# Density of states near the Fermi level and maximum atomic spin moment computed for crystals of two elements

Calculations with MN15-L in VASP yielded the density of states near the Fermi level and maximum atomic spin moment of 6 crystals of two elements, which are listed below. The crystal structures had previously been relaxed with r2SCAN. The mean atomic mass was obtained from the formula and not from the calculations.

| crystal | mean atomic mass (u) | DOS within 0.2 eV of the Fermi level (states/eV per atom) | max. spin moment of an atom (μB) |
|---|---|---|---|
| CoPt3 (Cu3Au type) | 161.0 | 1.0 | 2.4 |
| CoCu3 (Cu3Au type) | 62.4 | 0.6 | 2.1 |
| VO (P-62m) | 33.5 | 0.6 | 1.5 |
| TiHg (P4/nmm) | 124.2 | 0.5 | 1.5 |
| VO2 (P4_2/mnm) | 27.6 | 0.4 | 1.3 |
| CoAg3 (Cu3Au type) | 95.6 | 0.4 | 2.2 |

- Crystals with a larger maximum atomic spin moment tend to have a higher mean atomic mass as well.
- One departure from the trend involves CoCu3 and TiHg: CoCu3 has the larger maximum atomic spin moment of the two (2.1 μB versus 1.5 μB) but the lower mean atomic mass (62.4 u versus 124.2 u).
- Separating the 3 crystals that contain cobalt from the others gives mean values of the maximum atomic spin moment of 2.2 μB and 1.4 μB, respectively.